**Crystals that contain indium: formation energy and maximum zone-centre phonon frequency without LO shift**

The table covers 18 crystals that contain indium. Its columns give the formation energy and maximum zone-centre phonon frequency without LO shift, as calculated with PET-MAD-S 1.6 in UPET 0.3.1.

```
crystal	structure	formation energy (eV/atom)	max. phonon at Γ, no LO shift (cm⁻¹)
ScInN2	R3m	-0.9864	578
YScIn2N4	P3m1	-0.9838	632
YInMoSiS8	I-4m2	-0.8424	538
ScAl2In3N6	C2	-0.6923	693
In4Se3S3	R32	-0.6883	292
LiInCuS3	Imm2	-0.5231	385
SrGa2In2	Imm2	-0.4167	201
In3AsP2	Imm2	-0.3755	319
InCuTe2	I-42d	-0.3723	173
AlIn3B2N6	Cm	-0.3298	1033
GaInTe2	I222	-0.3236	209
InAuPd2Sn2	P-3m1	-0.2606	175
Sc2InB3N6	Amm2	-0.2529	1404
Al3In3Sb5As	P3m1	-0.2488	326
Al2In3Ag3	P-6m2	0.1045	232
InCu3AuBi	P-6m2	0.2144	178
In3Au3P2N2	P4mm	0.5668	543
InBN2	R-3m	0.8544	602
```

Of the crystals in the table, InBN2 has the highest formation energy, at 0.8544 eV/atom. ScInN2 has the lowest, at -0.9864 eV/atom. No clear link between the formation energy and the maximum zone-centre phonon frequency without LO shift appears in these data. The mean formation energy is 0.1735 eV/atom for the 3 crystals that contain gold. It is -0.4051 eV/atom for the rest. AlIn3B2N6 and GaInTe2 show how the maximum zone-centre phonon frequency without LO shift can differ at a similar formation energy. The formation energy is -0.3298 eV/atom and -0.3236 eV/atom. The maximum zone-centre phonon frequency without LO shift is 1033 cm⁻¹ and 209 cm⁻¹.

Not every crystal listed here is known to be possible to make. Calculations of this kind cannot decide this, and some of the crystals exist only on paper.